Table of maximum atomic spin moment and gap between filled and empty levels: bismuth-doped crystals

We ran HSE06@PBE calculations in GPAW for 12 bismuth-doped crystals, and the table shows the resulting maximum atomic spin moment and gap between filled and empty levels. The geometries going into these calculations come from a prior relaxation with PBE.

| crystal | crystal structure | defect | max. spin moment of an atom (μB) | gap between filled and empty levels (eV) |
|---|---|---|---|---|
| CaF2 | Pnma | Bi-doped, cell of 24 atoms | 0.3 | 1.84 |
| SrCaF4 | P4/mmm | Bi-doped, cell of 24 atoms | 0.3 | 1.76 |
| MgF2 | Imma | Bi-doped, cell of 24 atoms | 0.3 | 1.92 |
| S | P3_121 | Bi-doped, cell of 27 atoms | 0.3 | 1.56 |
| MgHfAl2O6 | Imm2 | Bi-doped, cell of 40 atoms | 0.2 | 1.10 |
| Si2N2O | Cmc2_1 | Bi-doped, cell of 30 atoms | 0.2 | 1.19 |
| CdPtF6 | R-3 | Bi-doped, cell of 32 atoms | 0.2 | 1.08 |
| ZrHfO4 | P-4m2 | Bi-doped, cell of 24 atoms | 0.2 | 0.90 |
| SiO2 | C2/c | Bi-doped, cell of 36 atoms | 0.2 | 1.57 |
| ZrO2 | P4_2/nmc | Bi-doped, cell of 24 atoms | 0.2 | 0.91 |
| Si3N4 | P31c | Bi-doped, cell of 28 atoms | 0.1 | 1.15 |
| SiGeS4 | I-4 | Bi-doped, cell of 30 atoms | 0.1 | 0.75 |

At the upper end of the gap between filled and empty levels range is Bi-doped MgF2, with 1.92 eV. At the lower end is Bi-doped SiGeS4, with 0.75 eV. Crystals with a larger maximum atomic spin moment tend to have a larger gap between filled and empty levels as well, though not in every case. The trend does not hold for Bi-doped ZrHfO4 and Bi-doped Si3N4. Bi-doped ZrHfO4 has a larger maximum atomic spin moment than Bi-doped Si3N4 (0.2 μB and 0.1 μB). Its gap between filled and empty levels of 0.90 eV is still smaller than the 1.15 eV of Bi-doped Si3N4. Averaged over the 4 crystals that contain fluorine, the gap between filled and empty levels is 1.65 eV. For the remaining crystals it is 1.14 eV.